## Crystals of three elements, densities of states near the Fermi level

For 10 crystals of three elements, we calculated the densities of states near the Fermi level with RPBE+SOC, using GPAW 26.7.0. The results are collected in the following table. For the geometry, we used structures that had already been relaxed with PBEsol. Unlike the other columns, the mean atomic mass is simply worked out from the formula.

| crystal | structure | mean atomic mass (u) | DOS within 0.2 eV of the Fermi level (states/eV per atom) |
|---|---|---|---|
| CaCdSn2 | Amm2 | 97 | 0.39 |
| Zn3Te2Se | P-3m1 | 88 | 0.37 |
| BaCdSn2 | Amm2 | 122 | 0.44 |
| HfTaN2 | P-6m2 | 97 | 0.32 |
| LiTiO2 | R-3m | 22 | 0.40 |
| TaNbS5 | Amm2 | 62 | 0.56 |
| TiPtSi2 | Pmn2_1 | 75 | 0.43 |
| Cd3Te2Se | P-3m1 | 112 | 0.32 |
| LiMoO2 | R-3m | 34 | 0.25 |
| LiWO2 | R-3m | 56 | 0.22 |

In this table, the mean atomic mass and the density of states near the Fermi level show no clear relation. The mean density of states near the Fermi level is 0.29 states/eV per atom for the 3 crystals that contain lithium and 0.40 states/eV per atom for all others.